Minimum direct gaps of crystals of space group R3m

Using VASP with HSE06, we obtained the minimum direct gaps of 10 crystals of space group R3m, listed below. The crystal structures were relaxed beforehand with PBEsol. Mean atomic masses are taken from the chemical formulas rather than from the calculations.

| crystal | minimum direct gap (eV) | mean atomic mass (u) |
|---|---|---|
| ScGaO3 | 3.70 | 32.5 |
| Si4Ge | 2.01 | 37.0 |
| Al2AsP | 3.01 | 40.0 |
| AlInP2 | 2.49 | 50.9 |
| Mg2TeSe | 2.60 | 63.8 |
| AlInAs2 | 1.39 | 72.9 |
| Mg2BiCl | 0.59 | 73.3 |
| YInTeSe | 1.63 | 102.6 |
| ZnPbTeS | 0.93 | 108.1 |
| Zn4HgTe5 | 1.31 | 110.0 |

ScGaO3 shows the largest minimum direct gap in the table, at 3.70 eV, while Mg2BiCl shows the smallest, at 0.59 eV. The minimum direct gap and the mean atomic mass broadly move in opposite directions: where the minimum direct gap is larger, the mean atomic mass is mostly lower. An exception appears for Mg2TeSe and Si4Ge, where Mg2TeSe has the larger minimum direct gap (2.60 eV against 2.01 eV) but a higher mean atomic mass (63.8 u against 37.0 u).